On the transverse speed of sound, lattice parameter a and elastic constant C12 of crystals of the NiAs type

Calculations with PET-MAD-S 1.6 in UPET 0.3.1 were made for 6 crystals of the NiAs type, and the transverse speed of sound, lattice parameter a and elastic constant C12 obtained from them are listed below.

```
crystal,transverse speed of sound (km/s),a (Å),C12 (GPa)
NbS,3.7,3.29,116.10
ZnCu,2.4,2.64,93.39
NbAs,2.8,3.40,73.64
AlCu,3.1,2.76,73.05
AlP,3.8,3.60,69.85
AlAs,2.5,3.75,63.63
```

As a tendency, the lattice parameter a decreased across the table as the elastic constant C12 increased. One exception was NbS: its elastic constant C12 was higher than that of ZnCu (116.10 GPa against 93.39 GPa), yet its lattice parameter a, 3.29 Å, was larger than the 2.64 Å of ZnCu. Among the crystals of the table, AlAs had the largest lattice parameter a, at 3.75 Å, and ZnCu the smallest, at 2.64 Å.